# Calculated elastic constant C12, elastic constant C11 and elastic constant C33 of crystals that contain cobalt

This table gives calculated elastic constant C12, elastic constant C11 and elastic constant C33 for 15 crystals that contain cobalt. The calculations used MACE-MPA-0 and were run in MACE. Keep in mind that some of these crystals have only been described on paper. The calculations do not tell us whether all of them can be made.

| crystal | C12 (GPa) | C11 (GPa) | C33 (GPa) |
|---|---|---|---|
| CoMo6Se8 (R-3) | 21.00 | 58 | 125 |
| InCoNi (P3m1) | 87.13 | 144 | 215 |
| CoPt2Si6 (P-3m1) | 135.82 | 167 | 229 |
| CoNiOsSi6 (P3m1) | 146.15 | 210 | 260 |
| GdCo2SiGe (I4mm) | 74.53 | 217 | 193 |
| Mn2Fe2Co2PdPt (R3m) | 82.78 | 228 | 278 |
| Fe2Co2NiPt (P4mm) | 165.19 | 233 | 250 |
| MnAl5Co2Ni2 (P4/mmm) | 114.44 | 236 | 181 |
| CoCuPt (P6_3/mmc) | 211.39 | 248 | 375 |
| MnCoPt6 (R-3m) | 213.02 | 275 | 343 |
| Co2Cu (P-6m2) | 153.33 | 291 | 309 |
| Co4PtGe (P-6m2) | 210.61 | 317 | 367 |
| Co2Cu (CdI2 type) | 129.14 | 324 | 338 |
| Co2NiPd (P-6m2) | 161.57 | 339 | 372 |
| Co7Si4 (P-6m2) | 205.54 | 356 | 310 |

- The elastic constant C33 is highest for CoCuPt (375 GPa) and lowest for CoMo6Se8 (125 GPa).
- There is a clear tendency here. Where the elastic constant C12 is higher, the elastic constant C33 is usually higher too.
- Fe2Co2NiPt and Co2Cu (CdI2 type) run the other way. The elastic constant C12 of Fe2Co2NiPt, at 165.19 GPa, is higher than the 129.14 GPa of Co2Cu (CdI2 type), yet the elastic constant C33 of Fe2Co2NiPt is lower, at 250 GPa against 338 GPa.
- CoPt2Si6 and Mn2Fe2Co2PdPt are another exception. CoPt2Si6 has the higher elastic constant C12 (135.82 GPa against 82.78 GPa), yet its elastic constant C33 is lower than that of Mn2Fe2Co2PdPt: 229 GPa against 278 GPa.